**Crystals of four elements: longitudinal speed of sound, Poisson's ratio and Young's modulus**

The table below lists the longitudinal speed of sound, Poisson's ratio and Young's modulus of 12 crystals of four elements. All values were calculated with PET-OMat-S in UPET.

| crystal | structure | longitudinal speed of sound (km/s) | Poisson's ratio | Young's modulus (GPa) |
|---|---|---|---|---|
| Ga2In2Te5S | Cm | 2.642 | 0.22 | 31 |
| AlGaIn3Sb5 | R3m | 3.553 | 0.29 | 50 |
| Na2FeSnS4 | I-42m | 4.100 | 0.39 | 24 |
| MnInNiCu | P4/mmm | 4.285 | 0.39 | 79 |
| ZrMnOsW | I-4m2 | 4.662 | 0.36 | 179 |
| NaVZnO4 | Cmcm | 5.069 | 0.38 | 52 |
| MgCdCuO3 | Cmcm | 5.329 | 0.35 | 95 |
| Co2Ni8PdPt | Pm | 5.387 | 0.31 | 220 |
| Hf3Co4Ni2Si6 | Fmmm | 5.841 | 0.29 | 226 |
| Hf3Nb3C2N4 | Cm | 6.519 | 0.26 | 368 |
| VCoNiSi3 | R3m | 6.898 | 0.31 | 181 |
| Li6MnCoN4 | I222 | 7.325 | 0.22 | 151 |

The Young's modulus ranges from 24 GPa for Na2FeSnS4 to 368 GPa for Hf3Nb3C2N4. The Young's modulus and the longitudinal speed of sound tend to go together in this table: a higher Young's modulus usually comes with a higher longitudinal speed of sound. Co2Ni8PdPt and Li6MnCoN4 go against this trend. Co2Ni8PdPt has the higher Young's modulus of the two (220 GPa against 151 GPa), yet its longitudinal speed of sound (5.387 km/s) is lower than that of Li6MnCoN4 (7.325 km/s). The same kind of deviation appears when ZrMnOsW is compared with MgCdCuO3. The Young's modulus is higher for ZrMnOsW than for MgCdCuO3, at 179 GPa and 95 GPa respectively, whereas the longitudinal speed of sound is lower for ZrMnOsW than for MgCdCuO3, at 4.662 km/s against 5.329 km/s. Averaged over the 3 crystals that contain indium, the Young's modulus is 53 GPa. For the remaining crystals the mean is 166 GPa.